**The maximum atomic spin moment and maximum gap near the Fermi level of point defects in crystals that contain silicon**

What follows is a table of 11 point defects in crystals that contain silicon, each given with its maximum atomic spin moment and maximum gap near the Fermi level. None of these figures was measured: they come from calculations with HSEsol, carried out in the unnamed code. The crystal structures used here had previously been relaxed with PBEsol.

| crystal | crystal structure | defect | max. spin moment of an atom (μB) | max. gap near the Fermi level (eV) |
|---|---|---|---|---|
| TiNi4SiO8 | F-43m | Bi-doped, cell of 28 atoms | 1.7 | 2.740 |
| LuScSi2O7 | C2 | Si vacancy, cell of 32 atoms | 0.9 | 3.210 |
| SiGeSn2O8 | P2/m | Sn vacancy, cell of 47 atoms | 0.7 | 1.687 |
| SiGe5N8 | Cc | Ge vacancy (site 3 of 5), cell of 27 atoms | 0.7 | 1.748 |
| SiO2 | rutile | 6.25% N, +1% biaxial strain in the (001) plane | 0.6 | 4.274 |
| Mg2SiO4 | P-3m1 | N-doped, cell of 42 atoms | 0.5 | 2.948 |
| ThHfSi2O8 | I-4m2 | N-doped, cell of 36 atoms | 0.5 | 4.342 |
| Mg4Si2GeSnN8 | P1 | Mg vacancy (site 2 of 4), cell of 31 atoms | 0.5 | 2.406 |
| Li4Cd2SiGeO8 | Pm | Li vacancy (site 1 of 2), cell of 31 atoms | 0.4 | 3.690 |
| Si3CO8 | C2 | In-doped, cell of 48 atoms | 0.3 | 5.732 |
| K2SiF6 | Fm-3m | F vacancy, cell of 35 atoms | 0.1 | 5.779 |

Of all the entries, the F vacancy in K2SiF6 shows the largest maximum gap near the Fermi level and the Sn vacancy in SiGeSn2O8 the smallest: 5.779 eV against 1.687 eV. Broadly speaking, maximum gap near the Fermi level and maximum atomic spin moment move in opposite directions in this table. One departure from the rule concerns the Si vacancy in LuScSi2O7 and the Mg vacancy in Mg4Si2GeSnN8. Although the Si vacancy in LuScSi2O7 has the larger maximum gap near the Fermi level (3.210 eV, compared with 2.406 eV), its maximum atomic spin moment of 0.9 μB is larger than the 0.5 μB of the Mg vacancy in Mg4Si2GeSnN8. Also at odds with the trend are Bi-doped TiNi4SiO8 and the Sn vacancy in SiGeSn2O8. The maximum gap near the Fermi level of Bi-doped TiNi4SiO8, 2.740 eV, is larger than that of the Sn vacancy in SiGeSn2O8, 1.687 eV, whereas the maximum atomic spin moment of Bi-doped TiNi4SiO8, 1.7 μB, is larger than the 0.7 μB found for the Sn vacancy in SiGeSn2O8. For the 4 members of the table that contain germanium, the mean maximum gap near the Fermi level comes to 2.383 eV. The other crystals reach a mean of 4.146 eV.